On the lattice parameter a and band gap of crystals of space group R-3m that contain indium

Calculations with AM05 in SIESTA 5.4.2 provide the lattice parameter a and band gap of the 7 crystals of space group R-3m that contain indium gathered in the table below. Of the quantities in the table, only the mean atomic mass is not a calculated result, being given by the formula of each crystal.

```
crystal  a (Å)  mean atomic mass (u)  band gap (eV)
Li3In2   4.720                 50.09           0.00
In4C3    3.750                 70.76           0.00
Y2In3N5  3.401                 59.23           1.05
InCuO2   3.330                 52.59           0.29
InAgO2   3.312                 63.67           0.21
ScInN2   3.261                 46.95           1.84
Al4InN5  2.955                 29.28           2.69
```

InAgO2 and ScInN2 have nearly the same lattice parameter a, 3.312 Å and 3.261 Å, but their band gaps differ clearly, at 0.21 eV and 1.84 eV. A tendency can be seen between the two properties, in that a larger lattice parameter a usually comes with a smaller band gap. Compare Y2In3N5 and InAgO2. Although the lattice parameter a of Y2In3N5 is larger (3.401 Å against 3.312 Å), its band gap (1.05 eV) is larger than the 0.21 eV of InAgO2. A mean band gap of 1.86 eV is found for the 3 crystals that contain nitrogen, and of 0.12 eV for the rest.